Computed maximum zone-centre phonon frequency without LO shift, density and minimum optical phonon frequency for crystals that contain arsenic

For this table we took 6 crystals that contain arsenic and ran rSCAN calculations in GPAW 26.7.0 to get their maximum zone-centre phonon frequency without LO shift, density and minimum optical phonon frequency. The mean atomic mass in the table was not a calculated result. It followed directly from the formula.

```
crystal      structure  mean atomic mass (u)  max. phonon at Γ, no LO shift (cm⁻¹)  density (g/cm³)  min. optical phonon at Γ (cm⁻¹)
Al4AsP3          I-42m                    34                                434.22            2.720                            137.0
AlAs          wurtzite                    51                                366.98            3.696                             77.0
AlGaSbAs          P3m1                    73                                360.11            4.673                             53.4
LiZnAs    half-Heusler                    49                                333.19            4.744                            179.5
GaAs          wurtzite                    72                                272.34            5.241                             60.6
InAs          wurtzite                    95                                213.00            5.556                             42.7
```

For minimum optical phonon frequency, the range ran from 42.7 cm⁻¹ for InAs up to 179.5 cm⁻¹ for LiZnAs. We saw mean atomic mass run against minimum optical phonon frequency in the main, so that a higher minimum optical phonon frequency usually went with a lower mean atomic mass. An exception we marked was LiZnAs. Its minimum optical phonon frequency of 179.5 cm⁻¹ was higher than the 137.0 cm⁻¹ of Al4AsP3, but its mean atomic mass of 49 u came out higher than the 34 u of Al4AsP3.